# Computed values of band gap and net spin moment per atom for crystals that contain fluorine

We start with 9 crystals that contain fluorine. Their band gap and net spin moment per atom were calculated with r2SCAN+rVV10 in the unnamed plane-wave code, and the table shows the results. The structures themselves come from an earlier relaxation with r2SCAN, not from the method used for the properties. The mean atomic mass in the table is not a calculated result. It follows directly from the chemical formula.

| crystal | structure | mean atomic mass (u) | band gap (eV) | net moment per atom (μB) |
|---|---|---|---|---|
| In2FeF4 | I4/mmm | 51.6 | 0.0 | 0.57 |
| LiCoF4 | P2_1/c | 23.6 | 1.1 | 0.67 |
| In2CoF4 | I4/mmm | 52.1 | 0.7 | 0.43 |
| V2GeO4F2 | Pnma | 30.7 | 0.0 | 0.44 |
| ZrCoF6 | Fm-3m | 33.0 | 0.0 | 0.38 |
| CoF2 | P4_2/mnm | 32.3 | 1.7 | 0.00 |
| FeF2 | P4_2/mnm | 31.3 | 1.3 | 0.00 |
| Na3CrF6 | P-31c | 23.5 | 3.8 | 0.30 |
| NiF2 | P4_2/mnm | 32.2 | 3.0 | 0.00 |

As a rule, though not without exceptions, the crystals whose net spin moment per atom is larger have a smaller band gap. LiCoF4 and ZrCoF6 are an example that does not fit. Although the net spin moment per atom of LiCoF4 is larger (0.67 μB, versus 0.38 μB for ZrCoF6), its band gap is larger (1.1 eV, versus 0.0 eV).